For 12 sheets that contain selenium, the interlayer binding energy and band gap were calculated with PBE+D3(BJ) using Quantum ESPRESSO. The results are collected in the following table.

```
crystal                            form  binding energy of the two layers (J/m²)  band gap (eV)
BiSbTe2Se          parallel, Te over Te                                    0.247          0.573
Sb2Te2Se           parallel, Te over Se                                    0.246          0.360
GaSe         parallel, Se over a hollow                                    0.293          1.473
Sb2TeSeS           parallel, Te over Se                                    0.413          0.337
In2TeSe            parallel, Se over Te                                    0.188          0.842
GeSe2              parallel, Se over Se                                    0.240          0.000
SnSeS              parallel, Se over Se                                    0.335          0.800
Bi2TeSe2        turned 180°, Se over Se                                    0.211          0.925
Ga2SeS     turned 180°, S over a hollow                                    0.294          1.714
SnTeSe             parallel, Te over Se                                    0.235          0.000
GeSeS            turned 180°, S over Se                                    0.226          0.000
SnSe2           turned 180°, Se over Se                                    0.199          0.576
```

No clear relation between the band gap and the interlayer binding energy is apparent in this table.